For 11 crystals of three elements, the effective electron mass and effective hole mass were calculated with PBE. The calculations were performed with VASP, and the results are collected in the table. The mean atomic mass is not a calculated quantity. It follows directly from the chemical formula.

| crystal | electron mass (mₑ) | mean atomic mass (u) | hole mass (mₑ) |
|---|---|---|---|
| Al2Ga3As5 (I-4m2) | 0.05 | 63.8 | 0.118 |
| MgCd3Se4 (Amm2) | 0.09 | 84.7 | 0.255 |
| MgZn6Se7 (R3m) | 0.10 | 69.2 | 0.268 |
| LiGaSe2 (Ama2) | 0.15 | 58.7 | 0.602 |
| HfSn3O8 (Pmmm) | 0.24 | 55.2 | 1.610 |
| GeSiC2 (R3m) | 0.30 | 31.2 | 0.384 |
| TaGaC2 (R3m) | 0.44 | 68.7 | 1.516 |
| Ca4SO3 (Pm-3m) | 0.52 | 30.0 | 0.752 |
| SiGeC14 (Imm2) | 0.63 | 16.8 | 0.530 |
| Si3GeO8 (P3) | 0.64 | 23.7 | 1.918 |
| CsNiI3 (P6_3/mmc) | 1.70 | 114.5 | 2.680 |

In general, a larger effective electron mass is accompanied by a larger effective hole mass. One deviation from the trend is found when SiGeC14 is compared with HfSn3O8: with a larger effective electron mass (0.63 mₑ against 0.24 mₑ), SiGeC14 nevertheless has an effective hole mass that is smaller (0.530 mₑ against 1.610 mₑ).